This page collects calculated maximum gap near the Fermi level and maximum atomic spin moment for 9 point defects in crystals that contain gallium. The calculations were carried out in GPAW at the LDA level. All structures had been relaxed beforehand, with r2SCAN.

| crystal | crystal structure | defect | max. gap near the Fermi level (eV) | max. spin moment of an atom (μB) |
|---|---|---|---|---|
| AlGaO3 | R32 | 12.5% Zn | 3.69 | 0.111 |
| AlGa3O6 | R3 | Zn-doped, cell of 40 atoms | 3.21 | 0.114 |
| AlGaB4N6 | Pm | B vacancy (site 3 of 4), cell of 23 atoms | 2.17 | 0.166 |
| GaInF6 | R-3 | Cd-doped, cell of 32 atoms | 4.03 | 0.169 |
| ZnGa2O4 | spinel | Zn vacancy, cell of 27 atoms | 2.36 | 0.275 |
| Al2Ga2SiO8 | Cm | 12.5% N | 1.91 | 0.280 |
| Al2Ga2SnO8 | C2/m | Ga vacancy, cell of 38 atoms | 2.77 | 0.475 |
| GaP | zinc blende | Ta-doped, cell of 32 atoms | 0.85 | 0.888 |
| GaN | zinc blende | Co-doped, cell of 32 atoms | 0.86 | 2.560 |

When the crystals are compared by maximum gap near the Fermi level, those with the larger values are mostly found to have a smaller maximum atomic spin moment. This does not hold for every pair. Cd-doped GaInF6 has a larger maximum gap near the Fermi level than Zn-doped AlGa3O6 (4.03 eV against 3.21 eV), but a larger maximum atomic spin moment (0.169 μB against 0.114 μB). Ta-doped GaP and Co-doped GaN are almost alike in maximum gap near the Fermi level (0.85 eV, 0.86 eV) but clearly apart in maximum atomic spin moment (0.888 μB, 2.560 μB).